Values of elastic constant C12, volume per atom and density of states near the Fermi level obtained for crystals of two elements

The following table contains the elastic constant C12, volume per atom and density of states near the Fermi level of 8 crystals of two elements. These values were obtained by calculation with PBEsol, run in the unnamed code. The column of mean atomic mass followed from the formula alone and was not part of the calculated results.

```
crystal   structure  C12 (GPa)  mean atomic mass (u)  volume per atom (Å³)  DOS within 0.2 eV of the Fermi level (states/eV per atom)
Ti3N         P6_322        135                    39                  13.5                                                      0.579
Zn3Ni    Cu3Au type        121                    64                  12.4                                                      0.353
SrCa      CsCl type         14                    64                  45.4                                                      1.488
Al2Au     CdI2 type         71                    84                  16.7                                                      0.259
CaPd5        P6/mmm         94                    95                  17.5                                                      0.848
NbRh3    Cu3Au type        201                   100                  14.2                                                      0.551
TiOs      CsCl type        155                   119                  14.3                                                      0.214
FeIr3    Cu3Au type        236                   158                  13.1                                                      1.137
```

No crystal in the table exceeded FeIr3 in elastic constant C12 (236 GPa), and none fell below SrCa (14 GPa). A lower elastic constant C12 was usually found in the crystals whose volume per atom was larger. Compared with Zn3Ni, NbRh3 had a larger volume per atom, 14.2 Å³ against 12.4 Å³, and yet a higher elastic constant C12, 201 GPa against 121 GPa, contrary to the tendency.